### Calculated values of densities of states near the Fermi level across crystals that contain strontium

What follows is a table of densities of states near the Fermi level for 6 crystals that contain strontium, computed with GPAW at the PBEsol+SOC level. The calculations start from crystal structures that had previously been relaxed with PBEsol. No calculation is needed for the mean atomic mass, which is obtained from the composition given by the formula.

```
crystal       structure  mean atomic mass (u)  DOS within 0.2 eV of the Fermi level (states/eV per atom)
SrCa             P4/mmm                  63.8                                                        1.2
SrRh2       cubic Laves                  97.8                                                        1.1
SrIr2       cubic Laves                 157.4                                                        1.0
SrAl2       cubic Laves                  47.2                                                        0.5
SrPd2       cubic Laves                 100.2                                                        0.5
SrZrZn4Sb4         P2/m                  92.7                                                        0.5
```

In this table, the mean atomic mass and the density of states near the Fermi level show no clear relation to each other.